Point defects in crystals that contain tantalum: calculated change in volume per atom, density of states near the Fermi level and distance to the site's neighbours

Covered here: 10 point defects in crystals that contain tantalum, each with its change in volume per atom, density of states near the Fermi level and distance to the site's neighbours as calculated by LDA in GPAW 26.7.0.

| crystal | crystal structure | defect | change in volume (%) | DOS within 0.4 eV of the Fermi level (states/eV per atom) | mean distance to neighbours (Å) |
|---|---|---|---|---|---|
| ScTaC2 | Pmmn | 25% B | 2.73 | 0.273 | 2.28 |
| TaSi2 | Fddd | 25% Zr | 2.53 | 0.307 | 2.87 |
| TaMoSi3Ge | P4mm | 16.7% Zn | 1.05 | 0.391 | 2.65 |
| TaVC2 | R-3m | Nb-doped, cell of 28 atoms | 0.02 | 0.413 | 2.18 |
| Ta2Mo3C5 | P-6m2 | 20% O | 0.31 | 0.445 | 2.22 |
| TaMoN2 | Pmm2 | 25% O | 1.68 | 0.488 | 2.23 |
| TaWN2 | P3m1 | 25% Mo | 0.21 | 0.589 | 2.04 |
| TaMoS4 | P-6m2 | 25% Cl | -0.02 | 0.679 | 2.51 |
| TaNbSe2S2 | P3m1 | 25% As | 0.00 | 0.744 | 2.67 |
| TaNb3Co8 | P-4m2 | Hf-doped, cell of 24 atoms | 0.73 | 1.396 | 2.79 |

Values of density of states near the Fermi level range from 0.273 states/eV per atom for ScTaC2 with 25% B up to 1.396 states/eV per atom for Hf-doped TaNb3Co8. Change in volume per atom and density of states near the Fermi level tend to move in opposite directions here: where the change in volume per atom is larger, the density of states near the Fermi level is usually lower. Hf-doped TaNb3Co8 and Nb-doped TaVC2 run against this tendency: Hf-doped TaNb3Co8 has the larger change in volume per atom of the two (0.73 % against 0.02 %), yet its density of states near the Fermi level is higher (1.396 states/eV per atom against 0.413 states/eV per atom). Crystals that contain carbon, 3 in all, reach a mean density of states near the Fermi level of 0.377 states/eV per atom. The remaining ones come to 0.656 states/eV per atom.